**Films with (11-20) faces: density of states near the Fermi level and net spin moment per atom**

The rows hold 21 films with (11-20) faces. Their density of states near the Fermi level and net spin moment per atom are calculated values, obtained with PBE in SIESTA. Before these calculations, each structure was relaxed with PBEsol.

```
crystal,crystal structure,film,DOS within 0.2 eV of the Fermi level (states/eV per atom),net moment per atom (μB)
Zr3VW2C6(11-20),–,"9 Å, V at the surface",0.36,0.072
NiCu3(11-20),R-3m,5.0 Å,0.72,0.105
VFe2N3(11-20),P3m1,6.0 Å,0.75,0.134
AlCo(11-20),WC type,6.8 Å,0.95,0.393
NiPd(11-20),R-3m,6.6 Å,1.57,0.541
NiPt(11-20),R-3m,9.4 Å,1.53,0.566
MnPtSb2(11-20),–,"8 Å, Pt at the surface",0.57,0.596
Co3Ge2(11-20),P-6m2,3.9 Å,1.25,0.600
Sc2V(11-20),P-6m2,7.0 Å,1.17,0.638
TaCo2Cu(11-20),P3m1,5.3 Å,1.10,0.641
CoNiCu(11-20),P3m1,4.9 Å,1.11,0.816
CaMn2P2(11-20),P-3m1,7.5 Å,0.65,0.874
CoCu(11-20),WC type,3.7 Å,1.02,0.879
TiMnSb2(11-20),–,"8 Å, Ti at the surface",0.79,0.969
Co2Ni2Pt(11-20),R3m,6.4 Å,1.37,1.087
CoPd(11-20),WC type,6.6 Å,1.28,1.108
CoRh(11-20),WC type,9.2 Å,1.26,1.334
Mn2NiAuSb2(11-20),R3m,8.6 Å,0.38,1.480
MnSb(11-20),NiAs type,4.0 Å,0.61,1.493
FePd(11-20),R-3m,6.7 Å,0.90,1.656
FeNi(11-20),WC type,7.4 Å,1.01,1.722
```

- FeNi(11-20) has the largest net spin moment per atom in the table, 1.722 μB. Zr3VW2C6(11-20) has the smallest net spin moment per atom, 0.072 μB.
- The net spin moment per atom does not follow the density of states near the Fermi level in any clear way.
- Compare Co3Ge2(11-20) (density of states near the Fermi level 1.25 states/eV per atom, net spin moment per atom 0.600 μB) with CoRh(11-20) (density of states near the Fermi level 1.26 states/eV per atom, net spin moment per atom 1.334 μB). The density of states near the Fermi level is nearly equal, the net spin moment per atom is not.